### Computed effective electron mass, mean nearest-neighbour distance and lattice thermal conductivity at 300 K for crystals of three elements

This table covers 8 crystals of three elements. For each it gives effective electron mass, mean nearest-neighbour distance and lattice thermal conductivity at 300 K, as calculated with PBEsol using GPAW.

| crystal | structure | electron mass (mₑ) | mean nearest-neighbour distance (Å) | lattice thermal conductivity at 300 K (W/(m K)) |
|---|---|---|---|---|
| NaTlO2 | R-3m | 0.2 | 2.34 | 5 |
| GeSiC2 | P-4m2 | 0.3 | 1.92 | 226 |
| ZnBeSe2 | R3m | 0.2 | 2.28 | 24 |
| KLi2Sb | Heusler | 0.5 | 3.08 | 2 |
| AlAgO2 | P6_3/mmc | 0.5 | 1.97 | 44 |
| MgCdTe2 | P-4m2 | 0.1 | 2.79 | 5 |
| Ca2MgS3 | P-3m1 | 0.4 | 2.72 | 11 |
| CsNaS | P4/nmm | 0.3 | 3.06 | 1 |

The lattice thermal conductivity at 300 K ranges from 1 W/(m K) for CsNaS to 226 W/(m K) for GeSiC2. Most pairs of crystals follow one pattern. The one with the larger mean nearest-neighbour distance has the lower lattice thermal conductivity at 300 K. One exception is KLi2Sb against CsNaS. KLi2Sb has the larger mean nearest-neighbour distance (3.08 Å against 3.06 Å), but its lattice thermal conductivity at 300 K is higher: 2 W/(m K) against 1 W/(m K).